This table gives calculated degree of spin polarisation near the Fermi level, density of states near the Fermi level and net spin moment per atom for 10 crystals of space group Fm-3m. The calculations used r2SCAN and were run in VASP 6.6.1. For the relaxation of the structures, which was done first, PBE was used. The chemical formula fixes the mean atomic mass, so this quantity requires no calculation.

| crystal | degree of spin polarisation (%) | DOS within 0.2 eV of the Fermi level (states/eV per atom) | net moment per atom (μB) | mean atomic mass (u) |
|---|---|---|---|---|
| AlFe3 | 64 | 0.95 | 1.843 | 48.6 |
| Sr2MnCoO6 | 47 | 0.45 | 0.748 | 38.5 |
| TaFePb2Se6 | 55 | 0.43 | 0.490 | 112.5 |
| Sr2ZrFeO6 | 100 | 0.38 | 0.200 | 41.8 |
| Ca2ZrFeO6 | 100 | 0.36 | 0.200 | 32.3 |
| Sc2MnFeO6 | 80 | 0.31 | 0.707 | 29.7 |
| TaFePb2S6 | 71 | 0.28 | 0.502 | 84.4 |
| La2MnFeO6 | 83 | 0.27 | 0.701 | 48.5 |
| CaLaFe2O6 | 20 | 0.24 | 0.798 | 38.7 |
| Ba2ZrFeO6 | 100 | 0.16 | 0.400 | 51.8 |

A larger net spin moment per atom tends to go with a lower degree of spin polarisation near the Fermi level, although the relation is not strict. Against this tendency, the degree of spin polarisation near the Fermi level of Sc2MnFeO6 is higher than that of TaFePb2Se6, 80 % as opposed to 55 %, even though Sc2MnFeO6 has the larger net spin moment per atom of the two (0.707 μB as opposed to 0.490 μB). For the 3 crystals that contain zirconium, the mean degree of spin polarisation near the Fermi level comes to 100 %, whereas the other crystals average 60 %.

Calculations of this kind do not show whether all of these crystals can be made, and some of them exist only on paper.